For 14 crystals of space group Pmm2, the net spin moments per atom were calculated with PBEsol using GPAW, and the results are collected in the table below. Unlike the other columns, the mean atomic mass is not calculated but is determined by the formula alone.

| crystal | mean atomic mass (u) | net moment per atom (μB) |
|---|---|---|
| FeNiPt2 | 126 | 1.1 |
| Co3Ag3Sn2 | 92 | 0.5 |
| Fe2CoPt | 91 | 1.8 |
| CrFeNiPt | 90 | 0.0 |
| CoCu4Ag3 | 80 | 0.1 |
| FeNi2Pd | 70 | 1.2 |
| Co2NiRh | 70 | 1.2 |
| Co11Rh | 63 | 1.5 |
| VCoPb2O6 | 62 | 0.4 |
| Co3Ni2Cu3 | 61 | 0.7 |
| CoNi2Cu | 60 | 0.7 |
| FeCo2Ni | 58 | 1.6 |
| LaTi2BiO6 | 54 | 0.0 |
| Co6Si5Ge | 47 | 0.2 |

Among the 5 crystals that contain iron, the net spin moment per atom averages 1.1 μB, whereas the remaining crystals average 0.6 μB. For the crystals considered here, the net spin moment per atom and the mean atomic mass vary largely independently of each other.